Surface energy, density of states near the Fermi level and work function of films with (110) faces

All the values in the table below come from calculations, not measurements: r2SCAN+SOC in the unnamed code was used to work out the surface energy, density of states near the Fermi level and work function of 13 films with (110) faces.

| crystal | crystal structure | film | surface energy (J/m²) | DOS within 0.2 eV of the Fermi level (states/eV per atom) | work function (eV) |
|---|---|---|---|---|---|
| VRh8(110) | I4/mmm | 11.3 Å | 2.473 | 1.25 | 4.8 |
| Ra(110) | bcc | 17.9 Å | 0.282 | 1.08 | 2.3 |
| VRu(110) | CsCl type | 4.2 Å | 2.433 | 0.98 | 4.7 |
| Ta3WMo2(110) | P4/mmm | 9.0 Å | 2.954 | 0.79 | 4.7 |
| La2BiTe(110) | I4_1/amd | 9.2 Å | 0.853 | 0.60 | 3.0 |
| Mg2TaPt3(110) | P4/mmm | 8.1 Å | 1.916 | 0.56 | 4.5 |
| PbBi(110) | P4/mmm | 15.0 Å | 0.304 | 0.56 | 4.0 |
| TaAlCu2(110) | P4/mmm | 10.1 Å | 1.992 | 0.56 | 4.4 |
| TaMoN(110) | P4/nmm | 4.3 Å | 2.421 | 0.50 | 3.8 |
| TaVC2(110) | P4/mmm | 4.3 Å | 1.693 | 0.47 | 3.5 |
| TiRu2Si(110) | Heusler | 10.5 Å | 2.700 | 0.39 | 4.3 |
| InAs(110) | rock salt | 8.0 Å | 0.545 | 0.34 | 4.9 |
| ZrHfC2(110) | P4/mmm | 9.4 Å | 1.818 | 0.12 | 4.0 |

In this table, the density of states near the Fermi level and the surface energy show no clear relation to each other. Averaged over the 3 crystals that contain vanadium, the density of states near the Fermi level is 0.90 states/eV per atom, compared with 0.55 states/eV per atom for the remaining crystals.